## Crystals with the rock-salt structure that contain nitrogen compared by formation energy, maximum zone-centre phonon frequency without LO shift and mean nearest-neighbour distance

Here are 8 crystals with the rock-salt structure that contain nitrogen, with their formation energy, maximum zone-centre phonon frequency without LO shift and mean nearest-neighbour distance as calculated with SevenNet-0 using SevenNet. Unlike the other columns, the mean atomic mass needs no calculation, since the formula alone fixes it.

```
crystal  mean atomic mass (u)  formation energy (eV/atom)  max. phonon at Γ, no LO shift (cm⁻¹)  mean nearest-neighbour distance (Å)
TaN                     97.48                      -0.904                                406.81                                2.211
HfN                     96.25                      -1.785                                345.61                                2.269
TmN                     91.47                      -1.870                                250.77                                2.408
LaN                     76.46                      -1.382                                 86.38                                2.653
MoN                     54.98                      -0.203                                302.20                                2.178
NbN                     53.46                      -0.906                                411.73                                2.226
YN                      51.46                      -1.727                                238.82                                2.460
ScN                     29.48                      -1.955                                217.49                                2.256
```

LaN tops the list for mean nearest-neighbour distance with 2.653 Å, while MoN comes last with 2.178 Å. Where the maximum zone-centre phonon frequency without LO shift is higher, the mean nearest-neighbour distance is mostly smaller. The tendency has exceptions, among them TmN and ScN. Although the maximum zone-centre phonon frequency without LO shift of TmN is higher, at 250.77 cm⁻¹ against 217.49 cm⁻¹, its mean nearest-neighbour distance is larger: 2.408 Å against 2.256 Å.